The following table covers 10 crystals of space group R-3m and gives their density and volume per atom as calculated with MACE-MPA-0 in MACE 0.3.16.

```
crystal,density (g/cm³),volume per atom (Å³)
TaCrC2,10.98,9.7
ZrTi2WC4,7.93,11.0
Al2Cu3Ir3,12.32,13.8
YZnPO,4.93,16.9
Al3InN4,5.47,9.6
K2CdSe2O6,3.91,17.2
B6P,2.52,9.0
AlTl,7.82,24.6
LiCuCl2,3.40,17.3
Bi,9.39,37.0
```

In this set the volume per atom does not follow the density in any clear way. Mean atomic mass divided by volume per atom gives the density. A factor of 1.6605 turns u per Å³ into g/cm³. Al2Cu3Ir3 tops the table in density with 12.32 g/cm³. B6P sits at the bottom with 2.52 g/cm³. ZrTi2WC4 and AlTl share almost the same density (7.93 g/cm³, 7.82 g/cm³) and still differ clearly in volume per atom (11.0 Å³, 24.6 Å³).